# Crystals of space group C2/m that contain nitrogen and their density and volume per atom

We calculated the density and volume per atom of 18 crystals of space group C2/m that contain nitrogen with LDA, using CP2K 2026.2, and the results are listed below. Unlike the other columns, the mean atomic mass is taken from the formula and not from the calculations.

| crystal | mean atomic mass (u) | density (g/cm³) | volume per atom (Å³) |
|---|---|---|---|
| Ti5CN4 | 30.7 | 5.556 | 9.19 |
| ScAlN2 | 25.0 | 4.357 | 9.52 |
| ZrTi2N3 | 38.2 | 6.376 | 9.94 |
| Sc2AlN3 | 26.5 | 4.402 | 9.99 |
| Sc3AlN4 | 27.2 | 4.422 | 10.23 |
| InB2N3 | 29.7 | 4.823 | 10.24 |
| Sc4AlN5 | 27.7 | 4.436 | 10.36 |
| ScAl2In2N5 | 39.9 | 6.327 | 10.46 |
| Sc4GaN5 | 32.0 | 5.010 | 10.59 |
| Sc2AlInN4 | 36.0 | 5.638 | 10.59 |
| Sc3InN4 | 38.2 | 5.638 | 11.26 |
| SiGe2Sn3N6 | 51.1 | 7.231 | 11.74 |
| Y2C3N6 | 27.1 | 3.733 | 12.05 |
| Y2Sc3N5 | 38.3 | 5.240 | 12.13 |
| Y2Sc2InN5 | 45.3 | 6.053 | 12.42 |
| Y6ScAlN8 | 44.8 | 5.782 | 12.88 |
| Y6ScGaN8 | 47.5 | 6.058 | 13.02 |
| Sb4N3F3 | 58.6 | 6.454 | 15.08 |

The volume per atom ranges from 9.19 Å³ for Ti5CN4 up to 15.08 Å³ for Sb4N3F3. If you compare pairs of crystals, the one with the larger volume per atom mostly also has the higher mean atomic mass. Compare Y2C3N6 with ZrTi2N3: Y2C3N6 has a larger volume per atom (12.05 Å³ versus 9.94 Å³), and still its mean atomic mass of 27.1 u is lower than the 38.2 u of ZrTi2N3. Averaged over the 5 crystals that contain yttrium, the volume per atom is 12.50 Å³, compared with 10.71 Å³ for the rest.

LDA usually gives volumes slightly smaller than measured ones, and so densities slightly too high.